We calculated the Poisson's ratio and transverse speed of sound of 10 crystals that contain niobium with PBE, using VASP, and collected the results in the table. The mean atomic mass is not a calculated result. It follows directly from the formula.

| crystal | mean atomic mass (u) | Poisson's ratio | transverse speed of sound (km/s) |
|---|---|---|---|
| NbAl (Cmmm) | 59.9 | 0.2926 | 3.44 |
| TaNbC2 (P-6m2) | 74.5 | 0.3172 | 3.32 |
| NbAlRu2 (P4/mmm) | 80.5 | 0.2865 | 3.49 |
| NbAl3Pt2 (Pmc2_1) | 94.0 | 0.3912 | 1.94 |
| TiNbMo2 (C2/m) | 83.2 | 0.3698 | 2.56 |
| NbW (Cmmm) | 138.4 | 0.3506 | 2.40 |
| NbC (rock salt) | 52.5 | 0.2264 | 5.11 |
| Sr2ScNbO6 (P4/mmm) | 40.9 | 0.2599 | 4.12 |
| Li2TaNbO6 (R3) | 38.4 | 0.2440 | 3.44 |
| YNbO4 (Cmmm) | 41.0 | 0.3033 | 3.88 |

Among these crystals, NbAl3Pt2 has the lowest transverse speed of sound (1.94 km/s) and NbC the highest (5.11 km/s). As a rule, the higher the Poisson's ratio, the lower the transverse speed of sound, though not without exceptions. Li2TaNbO6 and YNbO4 break the rule: YNbO4 has a higher Poisson's ratio (0.3033 against 0.2440) and still a higher transverse speed of sound (3.88 km/s against 3.44 km/s).